Calculated band gap and mean nearest-neighbour distance for crystals that contain oxygen

The table below lists the band gap and mean nearest-neighbour distance of 9 crystals that contain oxygen, which I calculated with PBEsol in GPAW.

```json
[
  {"crystal": "TlSn2SbO6", "structure": "Amm2", "band gap (eV)": 0.9, "mean nearest-neighbour distance (Å)": 2.096},
  {"crystal": "Sr2TiSnO6", "structure": "I4/m", "band gap (eV)": 3.1, "mean nearest-neighbour distance (Å)": 2.093},
  {"crystal": "CoBiO3", "structure": "P4mm", "band gap (eV)": 0.0, "mean nearest-neighbour distance (Å)": 1.958},
  {"crystal": "LuAlO3", "structure": "P6_3/mmc", "band gap (eV)": 3.4, "mean nearest-neighbour distance (Å)": 1.933},
  {"crystal": "BaPO3", "structure": "I4/mmm", "band gap (eV)": 1.2, "mean nearest-neighbour distance (Å)": 1.903},
  {"crystal": "ZrTiO4", "structure": "Pmc2_1", "band gap (eV)": 2.8, "mean nearest-neighbour distance (Å)": 1.892},
  {"crystal": "HfTi2GeO8", "structure": "Pm", "band gap (eV)": 2.9, "mean nearest-neighbour distance (Å)": 1.842},
  {"crystal": "TiSiO4", "structure": "F-43m", "band gap (eV)": 4.1, "mean nearest-neighbour distance (Å)": 1.662},
  {"crystal": "SiO2", "structure": "P2_13", "band gap (eV)": 5.7, "mean nearest-neighbour distance (Å)": 1.624}
]
```

Of all entries, SiO2 shows the largest band gap (5.7 eV), while CoBiO3 shows the smallest band gap (0.0 eV). Mean nearest-neighbour distance and band gap broadly move in opposite directions. Most crystals with a larger mean nearest-neighbour distance have a smaller band gap. One exception is Sr2TiSnO6: its mean nearest-neighbour distance is larger than that of BaPO3 (2.093 Å against 1.903 Å), yet its band gap is larger (3.1 eV against 1.2 eV). Calculations of this kind cannot tell me whether every crystal here can be made, and some are known only on paper.